## Films with (100) faces: calculated density of states near the Fermi level and work function

The density of states near the Fermi level and work function of 17 films with (100) faces are listed in the table below. All values were calculated at the WC level with SIESTA. The structures used here were obtained from a preceding relaxation with PBE.

| crystal | crystal structure | film | DOS within 0.2 eV of the Fermi level (states/eV per atom) | work function (eV) |
|---|---|---|---|---|
| TiSi(100) | – | 10 Å, Si at the surface | 0.567 | 2.71 |
| Al2CoCuRu2(100) | Cmmm | 4.1 Å | 1.128 | 4.47 |
| TiMo5(100) | P2/m | 8.3 Å | 0.975 | 3.40 |
| NiPtSiGe(100) | Pmn2_1 | 3.6 Å | 0.636 | 4.81 |
| SrPd2As2(100) | P4/nmm | 9.0 Å | 0.544 | 3.80 |
| LaPd2As2(100) | I4/mmm | 8.7 Å | 0.522 | 3.85 |
| TiNbO4(100) | I-4m2 | 7.8 Å | 0.227 | 3.88 |
| Pt2SiGe(100) | Pmma | 5.0 Å | 0.166 | 4.93 |
| TiVSi3Ge(100) | C2 | 6.3 Å | 0.704 | 4.20 |
| Ti2N(100) | rutile | 5.0 Å | 1.508 | 2.59 |
| Al5Co2(100) | C2/m | 4.2 Å | 0.707 | 4.22 |
| ZrTiSi2(100) | Pmn2_1 | 5.6 Å | 0.543 | 3.69 |
| LaRh2As2(100) | P4/nmm | 8.7 Å | 0.535 | 3.85 |
| Ni3Te2(100) | P2_1/m | 12.2 Å | 1.028 | 4.29 |
| Pd3Pt2(100) | C2/m | 8.1 Å | 2.061 | 5.27 |
| HfCo2Si2(100) | I4/mmm | 5.6 Å | 1.080 | 4.39 |
| NiPdSi2(100) | P2_1 | 13.6 Å | 0.359 | 4.83 |

When the work function is compared with the density of states near the Fermi level, no clear pattern emerges. Of all entries, Pd3Pt2(100) shows the highest density of states near the Fermi level (2.061 states/eV per atom) and Pt2SiGe(100) the lowest (0.166 states/eV per atom).